Computed ionisation energy, electron affinity and minimum direct gap for films that contain tin

Runs in VASP 6.6.1 with PW91 gave the ionisation energy, electron affinity and minimum direct gap of the 11 films that contain tin listed in the table. The crystal structures had been relaxed with PBEsol before these calculations.

```
crystal	crystal structure	film	ionisation energy (eV)	electron affinity (eV)	minimum direct gap (eV)
Ca2SnO4(010)	Pbam	14.5 Å	5.141	2.35	2.8
SiGe4Sn(11-20)	P3m1	8.2 Å, H-capped	4.558	3.58	1.2
Sn2TeS(11-20)	R-3m	4.3 Å	4.796	3.66	1.3
SnPbTeS(11-20)	R3m	8.6 Å	4.526	3.68	1.0
SiGeSn2(11-20)	R3m	6.4 Å, H-capped	4.786	3.70	1.3
Ge2SnTe2Se(010)	Cm	4.2 Å	4.494	3.99	0.6
SnPb4TeSe4(11-20)	R3m	6.5 Å	4.456	4.02	0.6
SiSnSeO3(010)	–	9 Å, Se at the surface	5.501	4.79	0.8
SnSiO4(100)	P-42_1m	8.9 Å	7.681	5.69	2.0
GeSnO4(010)	P2_1/c	9.3 Å	8.159	6.37	1.8
SnO2(100)	rutile	9.5 Å	8.148	6.45	1.7
```

In most cases, a crystal with a higher ionisation energy also showed a larger minimum direct gap. SiSnSeO3(010) and SiGeSn2(11-20) were one exception. Although SiSnSeO3(010) had the higher ionisation energy (5.501 eV, against 4.786 eV for SiGeSn2(11-20)), its minimum direct gap of 0.8 eV was smaller than the 1.3 eV of SiGeSn2(11-20). The comparison of SnO2(100) with Ca2SnO4(010) likewise gave an exception. With 8.148 eV, SnO2(100) had the higher ionisation energy (5.141 eV for Ca2SnO4(010)), but its minimum direct gap (1.7 eV) was smaller than that of Ca2SnO4(010) (2.8 eV).